### Table of defect formation energy and maximum shift of a host atom for carbon interstitials in crystals that contain carbon

Defect formation energy and maximum shift of a host atom were calculated for 12 carbon interstitials in crystals that contain carbon with MACE-MPA-0 in MACE and are collected below.

| crystal | crystal structure | defect | defect formation energy (eV) | max. shift of a host atom (Å) |
|---|---|---|---|---|
| TaNbC2 | R-3m | C interstitial, cell of 29 atoms | 4.90 | 0.369 |
| HfTaNbC3 | P3m1 | C interstitial, cell of 25 atoms | 4.67 | 0.359 |
| HfNb3C4 | R-3m | C interstitial, cell of 33 atoms | 4.48 | 0.362 |
| Hf5C4N | R-3m | C interstitial, cell of 31 atoms | 3.97 | 0.610 |
| HfTa3C4 | R-3m | C interstitial, +3% biaxial strain in the (111) plane, cell of 33 atoms | 3.84 | 0.351 |
| Nb2CS | P6_3/mmc | C interstitial, cell of 33 atoms | 2.93 | 0.681 |
| TiCrC2 | R-3m | C interstitial, cell of 29 atoms | 2.76 | 0.479 |
| MoSiC2 | P6_3mc | C interstitial, cell of 33 atoms | 2.28 | 0.525 |
| TaNbCN | P3m1 | C interstitial, cell of 37 atoms | 1.96 | 0.049 |
| Si4Ge3C | P-43m | C interstitial, cell of 33 atoms | 1.33 | 0.667 |
| Si4GeC3 | P-43m | C interstitial, cell of 33 atoms | 1.00 | 0.662 |
| Nb10Si6C | P-31m | C interstitial, cell of 35 atoms | -0.92 | 0.137 |

No clear relation between defect formation energy and maximum shift of a host atom in this table.